### The minimum direct gaps of crystals that contain scandium, as calculated

The following table holds calculated values of the minimum direct gaps for 11 crystals that contain scandium. The calculations were done with LDA in CP2K 2026.2. All structures used here had first been relaxed with PBE. No calculation was needed for the mean atomic mass, since it follows from the formula.

| crystal | structure | mean atomic mass (u) | minimum direct gap (eV) |
|---|---|---|---|
| YSc6GaN8 | C2/m | 33.8 | 0.21 |
| Sc5InN6 | Cmmm | 35.3 | 0.42 |
| Sc3Al2N5 | Immm | 25.9 | 0.96 |
| Sc3AlInN5 | Imm2 | 34.7 | 1.07 |
| Y2Sc2Al3N7 | R-3m | 31.9 | 1.21 |
| Sc4AlGaN6 | C2 | 30.0 | 1.41 |
| Sc2AlGaIn2N6 | Pm | 41.7 | 1.56 |
| Sc2AlN3 | P-3m1 | 26.5 | 1.74 |
| ScB4N5 | R3m | 15.8 | 2.00 |
| LaScAl2O6 | P4/mmm | 33.4 | 2.40 |
| ScGa3O6 | R3 | 35.0 | 3.01 |

No clear relation between the mean atomic mass and the minimum direct gap can be seen in this table.